## Films with (110) faces: surface energy and electron affinity

The table lists the surface energy and electron affinity of 8 films with (110) faces. All values were calculated with PBE in PySCF.

| crystal | crystal structure | film | surface energy (J/m²) | electron affinity (eV) |
|---|---|---|---|---|
| BP(110) | zinc blende | 11.3 Å | 2.00 | 5.3 |
| AlAs(110) | zinc blende | 14.2 Å | 0.73 | 4.5 |
| GaN(110) | zinc blende | 9.7 Å | 1.70 | 4.3 |
| HfSiTe4(110) | Cmc2_1 | 7.6 Å | 0.54 | 4.3 |
| HgTe(110) | zinc blende | 7.0 Å | 0.12 | 4.0 |
| PbSe(110) | rock salt | 8.8 Å | 0.27 | 3.6 |
| PbS(110) | rock salt | 4.3 Å | 0.20 | 3.0 |
| CsAu(110) | CsCl type | 9.3 Å | 0.14 | 2.5 |

Crystals with a larger electron affinity tend to have a higher surface energy. The trend is not strict. HgTe(110) and PbS(110) run against this trend. HgTe(110) has the larger electron affinity (4.0 eV against 3.0 eV). Yet its surface energy is lower, at 0.12 J/m² against 0.20 J/m².